### Computed minimum direct gap, maximum zone-centre phonon frequency without LO shift and minimum optical phonon frequency for crystals of space group R-3m

I've put the minimum direct gap, maximum zone-centre phonon frequency without LO shift and minimum optical phonon frequency of 7 crystals of space group R-3m into the table below. The figures come from PBE+D3 calculations run in CP2K. Unlike the other values, the mean atomic mass does not depend on the calculations, only on the formula.

```
crystal   minimum direct gap (eV)  mean atomic mass (u)  max. phonon at Γ, no LO shift (cm⁻¹)  min. optical phonon at Γ (cm⁻¹)
LiAgH2                       1.01                    29                               1673.36                              172
Li7Au2N3                     0.65                    40                                795.70                             -210
CsRbH2                       2.53                    55                                710.78                               41
SiGe                         0.89                    50                                465.77                               78
K4CdAs2                      0.77                    60                                251.10                               32
K4HgAs2                      0.86                    72                                220.97                               31
LiSbTe2                      0.53                    96                                212.19                               20
```

Broadly, the higher the minimum optical phonon frequency, the larger the minimum direct gap, though the rule is not strict. There are exceptions, such as LiAgH2 compared with CsRbH2. The minimum optical phonon frequency is higher for LiAgH2, at 172 cm⁻¹ rather than 41 cm⁻¹, and yet the minimum direct gap is smaller, at 1.01 eV rather than 2.53 eV. The minimum direct gap is largest for CsRbH2, at 2.53 eV, and smallest for LiSbTe2, at 0.53 eV.

Any negative value in the phonon frequency column should be read as an imaginary frequency. That tells us the structure is not stable as it stands.